# The density, minimum direct gap and mean nearest-neighbour distance of crystals that contain barium

Using Quantum ESPRESSO 7.5 with rev-vdW-DF2, the density, minimum direct gap and mean nearest-neighbour distance were computed for 12 crystals that contain barium. The table below summarises the results. The mean atomic mass given in the table was not a result of the calculations but followed from the chemical formula.

| crystal | structure | density (g/cm³) | minimum direct gap (eV) | mean nearest-neighbour distance (Å) | mean atomic mass (u) |
|---|---|---|---|---|---|
| Ba2Bi2Se5 | P-3m1 | 6.3 | 0.47 | 3.0788 | 121 |
| BaGeBr4 | P4/nmm | 4.6 | 2.43 | 2.8841 | 88 |
| BaGeCl4 | P4/nmm | 3.6 | 2.93 | 2.7191 | 59 |
| BaO | P4/nmm | 6.2 | 3.48 | 2.5921 | 77 |
| BaSnF4 | P4/nmm | 5.2 | 3.61 | 2.3421 | 55 |
| BaSnCl4 | R-3m | 3.7 | 3.80 | 3.0065 | 66 |
| BaIBr | P3m1 | 4.2 | 3.85 | 3.3025 | 115 |
| BaSn2PbF8 | C2/m | 5.3 | 3.99 | 2.2990 | 61 |
| BaGeF4 | P4/nmm | 4.9 | 4.00 | 2.2477 | 48 |
| BaPbF4 | P4/nmm | 6.6 | 4.15 | 2.3971 | 70 |
| BaPb2C2O6F2 | R-3m | 6.5 | 4.18 | 1.7076 | 55 |
| BaLiF3 | cubic perovskite | 5.2 | 6.69 | 2.1647 | 40 |

The largest minimum direct gap in the table was that of BaLiF3 (6.69 eV), and the smallest was that of Ba2Bi2Se5 (0.47 eV). A smaller minimum direct gap was usually found in the crystals whose mean nearest-neighbour distance was larger. This tendency did not hold for BaIBr and BaGeCl4. Although BaIBr had the larger mean nearest-neighbour distance (3.3025 Å against 2.7191 Å), its minimum direct gap of 3.85 eV was larger than the 2.93 eV of BaGeCl4.